# Band gaps of crystals of space group R3m that contain sulfur

Below are M08-SO values of band gaps for 6 crystals of space group R3m that contain sulfur, obtained with VASP. Geometries come from an earlier relaxation with r2SCAN. The mean atomic mass requires no calculation beyond the formula.

| crystal | band gap (eV) | mean atomic mass (u) |
|---|---|---|
| Zn3Be2TeS4 | 4.15 | 47.0 |
| ZnGaAsS | 3.39 | 60.5 |
| Mg2Zn3TeS4 | 2.88 | 50.1 |
| Zn3Cd2TeS4 | 2.09 | 67.7 |
| ZnGaSbS | 2.03 | 72.2 |
| Zn3Hg2TeS4 | 1.41 | 85.3 |

Where the band gap is larger, the mean atomic mass is usually lower. Counter to this, the mean atomic mass of ZnGaAsS (60.5 u) is higher than that of Mg2Zn3TeS4 (50.1 u), although ZnGaAsS has the larger band gap (3.39 eV against 2.88 eV). The band gap ranges from 1.41 eV for Zn3Hg2TeS4 to 4.15 eV for Zn3Be2TeS4.